The table lists electron affinity, ionisation energy and band gap for 10 films with (11-20) faces, calculated with r2SCAN in the unnamed plane-wave code.

```
crystal	crystal structure	film	electron affinity (eV)	ionisation energy (eV)	band gap (eV)
K2PtC2(11-20)	P-3m1	10.2 Å	1.44	2.2	0.77
CaCu2S2(11-20)	P-3m1	15.4 Å	2.44	4.0	1.57
SrMg2As2(11-20)	P-3m1	17.6 Å	2.62	4.4	1.80
Si2GeSn(11-20)	R3m	10.3 Å, H-capped	3.37	4.6	1.26
Si3Ge(11-20)	R3m	11.6 Å, H-capped	3.54	4.7	1.15
SiC2(11-20)	P3m1	8.8 Å	4.85	5.0	0.15
ZnGeN2(11-20)	R3m	4.8 Å	4.96	5.7	0.79
Hg2SeS(11-20)	P3m1	6.4 Å	4.53	5.9	1.32
MgZnSe2(11-20)	R3m	12.4 Å	3.51	6.2	2.68
LiNbO3(11-20)	R3c	7.7 Å	4.13	7.5	3.37
```

In this table, a larger electron affinity usually comes with a higher ionisation energy. The tendency fails for SiC2(11-20) compared with MgZnSe2(11-20). Its electron affinity is larger (4.85 eV against 3.51 eV), but its ionisation energy is lower (5.0 eV against 6.2 eV). No crystal in the table exceeds LiNbO3(11-20) in ionisation energy (7.5 eV), and none falls below K2PtC2(11-20) (2.2 eV).